Calculations with PBE in VASP 6.6.1 gave the densities of the 14 crystals of space group Pmn2_1 shown below. The mean atomic mass follows directly from each formula and is not a calculated quantity.

| crystal | mean atomic mass (u) | density (g/cm³) |
|---|---|---|
| Mg3CdSe4 | 62.65 | 3.78 |
| Be3CdTe4 | 81.23 | 5.28 |
| TlPt2 | 198.18 | 15.40 |
| LiF2 | 14.98 | 2.33 |
| ScAl3N4 | 22.74 | 3.28 |
| Al4BSbP2 | 37.81 | 3.00 |
| Al3BP4 | 26.96 | 2.45 |
| Ge4BC3 | 42.17 | 5.50 |
| Be3CdSe4 | 56.92 | 4.73 |
| HfO2 | 70.16 | 10.36 |
| Zn3BeTe4 | 89.44 | 5.38 |
| Be4TeSe3 | 50.07 | 4.45 |
| ScAl3As4 | 53.20 | 3.55 |
| Si4BN3 | 20.65 | 2.56 |

Crystals with a higher density tend to have a higher mean atomic mass as well. An exception is Ge4BC3. With a higher density than Mg3CdSe4 (5.50 g/cm³ and 3.78 g/cm³), it has the lower mean atomic mass (42.17 u and 62.65 u). Mg3CdSe4 is less dense than Ge4BC3 even though its atoms are heavier. The reason is the volume per atom: 27.5 Å³ for Mg3CdSe4 against 12.7 Å³ for Ge4BC3. Density equals the mean atomic mass divided by this volume. HfO2 and Zn3BeTe4 form a further exception. Although HfO2 has a higher density (10.36 g/cm³, compared with 5.38 g/cm³ for Zn3BeTe4), its mean atomic mass is lower: 70.16 u, compared with 89.44 u. With a volume per atom of 27.6 Å³ against 11.2 Å³ for HfO2, Zn3BeTe4 is the less dense of the two. Its heavier atoms do not offset this. Density is the ratio of mean atomic mass to volume per atom. At the two ends of the range in density stand TlPt2, with 15.40 g/cm³, and LiF2, with 2.33 g/cm³.